## Results for lead-doped crystals (change in volume per atom and distance to the site's neighbours)

What follows are calculated change in volume per atom and distance to the site's neighbours for 9 lead-doped crystals. I did the calculations in VASP at the PBEsol level.

```
crystal     crystal structure                                                              defect  change in volume (%)  mean distance to neighbours (Å)
TlBiSeS                   R3m                                          Pb-doped, cell of 28 atoms                 -0.46                            3.053
YGaN2                   P-4m2                                          Pb-doped, cell of 32 atoms                  0.40                            2.238
Al3InSbP3                Pmm2                                          Pb-doped, cell of 32 atoms                  1.19                            2.688
AlGaPN                   P3m1  Pb-doped, +2% biaxial strain in the (0001) plane, cell of 36 atoms                  1.62                            2.299
SrAl2Si2                P-3m1                                          Pb-doped, cell of 30 atoms                  2.02                            2.716
ZrTi3N4                 Pm-3m                                          Pb-doped, cell of 32 atoms                  2.05                            2.215
AlIn3S6                    R3                                          Pb-doped, cell of 40 atoms                  3.21                            2.727
NaScO2                   R-3m                                          Pb-doped, cell of 28 atoms                  3.65                            2.327
ZnCu2GeSe4              I-42m                                          Pb-doped, cell of 32 atoms                  5.21                            2.842
```

The change in volume per atom ranges from -0.46 % for Pb-doped TlBiSeS up to 5.21 % for Pb-doped ZnCu2GeSe4. As far as I can tell, knowing the change in volume per atom of a crystal in this set tells you little about its distance to the site's neighbours.